Calculations with PBEsol, performed in VASP, provide the density and volume per atom of the 10 crystals that contain platinum gathered in the following table. The mean atomic mass listed in the table follows from the formula alone and was not computed.

| crystal | structure | mean atomic mass (u) | density (g/cm³) | volume per atom (Å³) |
|---|---|---|---|---|
| PtGe15 | F-43m | 80.3 | 5.9 | 22.64 |
| Ca2PtS3 | Cmmm | 61.9 | 4.7 | 21.85 |
| PtSe2 | R3m | 117.7 | 9.7 | 20.19 |
| Pt2Rh | rutile | 164.4 | 13.9 | 19.61 |
| PtS2 | P6_3mc | 86.4 | 7.5 | 19.22 |
| PtP | zinc blende | 113.0 | 10.1 | 18.64 |
| HgPt | P4/mmm | 197.8 | 19.0 | 17.27 |
| NaPt | WC type | 109.0 | 11.0 | 16.46 |
| Pt3Sn | Cu3Au type | 176.0 | 18.2 | 16.08 |
| Cu3Pt | Cu3Au type | 96.4 | 13.0 | 12.34 |

At one end of the range stands HgPt, with a density of 19.0 g/cm³, and at the other Ca2PtS3, with 4.7 g/cm³. In most cases, a crystal with a higher mean atomic mass than another also has a higher density. Not every pair follows this pattern. Although PtSe2 has a higher mean atomic mass than Cu3Pt, 117.7 u versus 96.4 u, its density of 9.7 g/cm³ is lower than that of Cu3Pt, which is 13.0 g/cm³. Density is the mean atomic mass divided by the volume per atom, so heavier atoms can be offset by a larger volume. This is what happens for PtSe2, whose volume per atom is 20.19 Å³, compared with 12.34 Å³ for Cu3Pt, making PtSe2 the less dense crystal.